Below are the maximum shift of a host atom, defect formation energy and outward shift of the neighbours of 9 point defects in crystals that contain zirconium. None of these numbers comes from experiment. They were all calculated in UPET at the PET-OMAD-S level.

```
crystal     crystal structure                                                       defect  max. shift of a host atom (Å)  defect formation energy (eV)  mean outward shift of neighbours (Å)
ZrTi2Pb3O9                 Pm            Zr-on-Pb antisite (4-fold site), cell of 30 atoms                          0.832                         -2.55                                 0.025
ZrHf2SeS5                   –      Se-on-S antisite (site 2 of 3), sheet, cell of 36 atoms                          0.024                          0.41                                 0.018
ZrSnTe4                     –  Te vacancy (next to 2 Sn and 1 Zr), sheet, cell of 35 atoms                          0.476                          0.52                                 0.331
ZrAl3                  I4/mmm                          Al-on-Zr antisite, cell of 40 atoms                          0.080                          0.53                                -0.029
Zr4TiC5                  C2/m          C vacancy (next to 2 Ti and 4 Zr), cell of 29 atoms                          0.169                          0.80                                 0.114
ZrTiH2                  P-4m2                   H vacancy (next to 4 Ti), cell of 31 atoms                          0.075                          0.97                                -0.074
ZrHf                  WC type                                 Zr vacancy, cell of 35 atoms                          0.045                          2.14                                -0.023
ZrTiSi2Ge2               F222                          Ge-on-Ti antisite, cell of 36 atoms                          0.213                          3.26                                 0.152
Zr2CN                  P4/mmm           Zr vacancy (next to 2 C and 4 N), cell of 31 atoms                          0.103                          5.44                                 0.099
```

In this set, the Te vacancy in ZrSnTe4 has the largest outward shift of the neighbours: 0.331 Å. The H vacancy in ZrTiH2 lies at the other end, with -0.074 Å. A rough rule holds in this set. A larger maximum shift of a host atom tends to come with a larger outward shift of the neighbours. Treat it as a tendency only. The trend does not hold for every pair. Compare the Zr-on-Pb antisite in ZrTi2Pb3O9 with the C vacancy in Zr4TiC5. The maximum shift of a host atom of the Zr-on-Pb antisite in ZrTi2Pb3O9 is 0.832 Å, that of the C vacancy in Zr4TiC5 is 0.169 Å. But the outward shift of the neighbours of the Zr-on-Pb antisite in ZrTi2Pb3O9 is smaller, at 0.025 Å against 0.114 Å. Another exception is the Al-on-Zr antisite in ZrAl3 compared with the Se-on-S antisite in ZrHf2SeS5. The maximum shift of a host atom of the Al-on-Zr antisite in ZrAl3 is larger (0.080 Å vs. 0.024 Å). Its outward shift of the neighbours, however, is smaller (-0.029 Å vs. 0.018 Å). These are neutral defects. Their energies are given for atoms exchanged with the pure elements.